Calculated gap between filled and empty levels and maximum atomic spin moment of point defects in crystals that contain lithium

For this exercise we took 11 point defects in crystals that contain lithium and calculated their gap between filled and empty levels and maximum atomic spin moment with PBE, using CP2K 2026.2. The results are in the table. Before these calculations, the crystal structures had been relaxed with PBEsol.

```
crystal      crystal structure                             defect  gap between filled and empty levels (eV)  max. spin moment of an atom (μB)
LiTaO3                     R3c         Ru-doped, cell of 40 atoms                                      0.80                               2.0
Li8ZrO6                    R-3                            16.7% N                                      0.56                               0.9
LiVO3                      R-3                           12.5% Pb                                      0.44                               0.7
CsRbLiInCl6              F-43m         Ge-doped, cell of 40 atoms                                      0.24                               0.3
LiBrO4                       –  Se-doped, sheet, cell of 24 atoms                                      0.23                               0.3
Li8SnO6                    R-3                           12.5% Pb                                      0.09                               0.4
Li2PNO2                 Cmc2_1         Si-doped, cell of 36 atoms                                      0.04                               0.4
Li3N                    P6/mmm         Ni-doped, cell of 32 atoms                                      0.00                               0.8
Li2BiAsO6                   R3         Sn-doped, cell of 40 atoms                                      0.00                               0.1
LiNbO3                     R3c         Sn-doped, cell of 40 atoms                                      0.00                               0.2
Li2NbBiO6                   R3         Hf-doped, cell of 40 atoms                                      0.00                               0.1
```

As a rule, a larger gap between filled and empty levels went along with a larger maximum atomic spin moment in this table. The rule was a tendency, and it had exceptions. The trend did not hold for every pair. Ge-doped CsRbLiInCl6 had the larger gap between filled and empty levels (0.24 eV against 0.00 eV), yet its maximum atomic spin moment (0.3 μB) was smaller than that of Ni-doped Li3N (0.8 μB).